Listed are 9 crystals that contain antimony together with their density and volume per atom. The values were calculated in VASP 6.6.1 with optB86b-vdW. While the other quantities are calculated, the mean atomic mass is fixed by the chemical formula.

| crystal | structure | density (g/cm³) | mean atomic mass (u) | volume per atom (Å³) |
|---|---|---|---|---|
| BiSb | R3m | 8.22 | 165.37 | 33.4 |
| Ba2AuSb | Heusler | 7.23 | 148.35 | 34.1 |
| SnBiSbTe4 | R3m | 6.85 | 137.12 | 33.2 |
| GeSb2Te4 | R3m | 6.21 | 118.08 | 31.6 |
| Ag3Sb | P-3m1 | 9.36 | 111.34 | 19.7 |
| GaInSb2 | R3m | 5.48 | 107.02 | 32.4 |
| AlGaIn2Sb4 | I-42m | 5.21 | 101.67 | 32.4 |
| AlGaSbP | P3m1 | 4.20 | 62.36 | 24.7 |
| SrNbSbS6 | P312 | 3.60 | 54.96 | 25.3 |

For most pairs of crystals in the table, the one with the higher density also has the higher mean atomic mass. The tendency does not hold for Ag3Sb and Ba2AuSb. With a density of 9.36 g/cm³, Ag3Sb exceeds Ba2AuSb (7.23 g/cm³) in this respect, but its mean atomic mass of 111.34 u is lower than that of Ba2AuSb, which is 148.35 u. The density of Ba2AuSb is below that of Ag3Sb even though its atoms are heavier. This follows from the volume per atom, which is 34.1 Å³ for Ba2AuSb and 19.7 Å³ for Ag3Sb.